**Table of calculated mean nearest-neighbour distance, density and net spin moment per atom for crystals that contain oxygen**

Calculations with vdW-DF-C09, carried out in SIESTA, provided the mean nearest-neighbour distance, density and net spin moment per atom of the 13 crystals that contain oxygen given in the table.

| crystal | structure | mean nearest-neighbour distance (Å) | density (g/cm³) | net moment per atom (μB) |
|---|---|---|---|---|
| SrCoO3 | cubic perovskite | 2.048 | 5.968 | 0.492 |
| Sr3VO4 | Pm-3m | 2.477 | 5.161 | 0.000 |
| VMnB2O6 | R-3 | 1.518 | 4.164 | 0.600 |
| MnFeBi2O6 | R-3 | 2.028 | 8.953 | 0.702 |
| CrCdO2 | P4/mmm | 2.077 | 6.862 | 0.799 |
| NbV2IrO8 | C2/m | 1.931 | 6.859 | 0.138 |
| Sr2IrS2O2 | Imm2 | 2.278 | 6.053 | 0.000 |
| FePbCO2 | P4/mmm | 2.076 | 8.767 | 0.316 |
| Sr2HfRuO6 | C2/m | 2.103 | 7.153 | 0.192 |
| CdNiO4 | Amm2 | 1.950 | 6.238 | 0.041 |
| TiNbV2O8 | C2/m | 1.950 | 4.908 | 0.247 |
| TiNbPb2O6 | P4/mmm | 2.138 | 8.472 | 0.000 |
| CrClO | Pmmn | 2.079 | 3.721 | 1.000 |

- When the crystals are compared by net spin moment per atom, no consistent trend in the density is observed.
- With 8.953 g/cm³, MnFeBi2O6 has the highest density of all crystals in the table, whereas the density of CrClO is lowest, at 3.721 g/cm³.
- The 4 crystals that contain vanadium have a mean density of 5.273 g/cm³, whereas the mean for the remaining crystals is 6.910 g/cm³.